# Calculated mean nearest-neighbour distance and surface energy for films that contain nitrogen

The table below holds calculated values of mean nearest-neighbour distance and surface energy for 18 films that contain nitrogen. All of them come from PET-OMAD-S runs in UPET.

```
crystal,crystal structure,film,mean nearest-neighbour distance (Å),surface energy (J/m²)
Sc2GaN3(010),Immm,4.5 Å,2.1194,0.968
Al2PN(11-20),P3m1,3.5 Å,1.9149,0.501
ScN(001),rock salt,17.9 Å,2.2024,1.360
YInN2(110),P4/mmm,7.2 Å,2.3212,0.957
ZrMoN2(11-20),P-6m2,8.8 Å,2.1037,2.308
AlGaIn2N4(010),Cm,8.4 Å,1.9386,1.597
NbMoN2(11-20),P-6m2,8.7 Å,2.0960,2.389
YScIn2N4(010),C2/m,8.4 Å,2.2065,2.058
CaN2(100),I4/mmm,5.4 Å,1.6031,0.609
ZrHfN2(110),P4/mmm,6.9 Å,2.2129,1.409
TaMo3N4(10-10),P-3m1,7.4 Å,2.1086,1.957
ZrAlMoN3(110),I4mm,8.6 Å,2.0430,1.169
Ti4NbN5(001),Immm,15.0 Å,2.0510,2.897
HfTiN2(100),P4/nmm,9.4 Å,2.0805,2.772
Sc3Ga2N5(110),I4/mmm,8.8 Å,2.1243,1.078
HfTi2CN2(110),I4/mmm,8.9 Å,2.0831,1.365
Nb3CN2(010),Immm,8.8 Å,2.1280,1.325
ScInN2(10-10),R-3m,5.6 Å,2.0791,2.551
```

Knowing the surface energy tells us little about the mean nearest-neighbour distance here.